The table below lists the band gap and formation energy of 8 crystals that contain barium, all calculated with r2SCAN in the unnamed plane-wave code.

| crystal | band gap (eV) | formation energy (eV/atom) |
|---|---|---|
| BaMo3Te3 (P6_3/m) | 0.0 | -0.7298 |
| Ba2CaPb3O9 (P-3m1) | 0.0 | -1.8123 |
| BaNaSnBiO6 (F-43m) | 0.0 | -1.7846 |
| Ba3Ca3GaBiO2 (P-4m2) | 0.0 | -1.5387 |
| BaSnS3 (P6_3/mmc) | 0.8 | -1.2609 |
| Ba2SrSn3O9 (P4/mmm) | 1.7 | -2.4586 |
| Ba3Ti2SnO9 (P-3m1) | 2.9 | -3.0936 |
| BaSrZr2O6 (Imm2) | 4.0 | -3.5852 |

On the whole, crystals with a larger band gap have a lower formation energy, though the rule is not strict. The trend is not without exceptions. The band gap of BaSnS3 is larger than that of Ba2CaPb3O9, 0.8 eV compared with 0.0 eV, but the formation energy of BaSnS3 is higher: -1.2609 eV/atom against -1.8123 eV/atom.

Calculations of this kind cannot tell us whether all of these crystals can actually be made, and some of them exist only on paper.